Crystals that contain titanium: elastic constant C13 and maximum zone-centre phonon frequency without LO shift

Calculated elastic constant C13 and maximum zone-centre phonon frequency without LO shift are given for 10 crystals that contain titanium, using PET-MAD-S 1.6 as implemented in UPET.

```
crystal     structure  C13 (GPa)  max. phonon at Γ, no LO shift (cm⁻¹)
TiSi4C5         I-4m2        136                                   891
Hf2Ti2C3N         R3m        116                                   698
Ti3Nb2V2N7        R3m        222                                   616
HfTi2NbN4        P4mm        102                                   600
NaTiCuN2        P-4m2         22                                   528
TiVSi2           R-3m        106                                   424
Ti3W3Sb2          R32        120                                   297
Ti2AlAg          P3m1         63                                   287
Ti6Ta          I4/mmm         83                                   217
BaLu2Ti         P-6m2         17                                   215
```

Across the set, maximum zone-centre phonon frequency without LO shift spans 215 cm⁻¹ (BaLu2Ti) to 891 cm⁻¹ (TiSi4C5). In general, elastic constant C13 and maximum zone-centre phonon frequency without LO shift rise together in this set. An exception is Ti3W3Sb2, whose elastic constant C13 of 120 GPa exceeds that of HfTi2NbN4 (102 GPa), yet whose maximum zone-centre phonon frequency without LO shift (297 cm⁻¹) is lower than that of HfTi2NbN4 (600 cm⁻¹).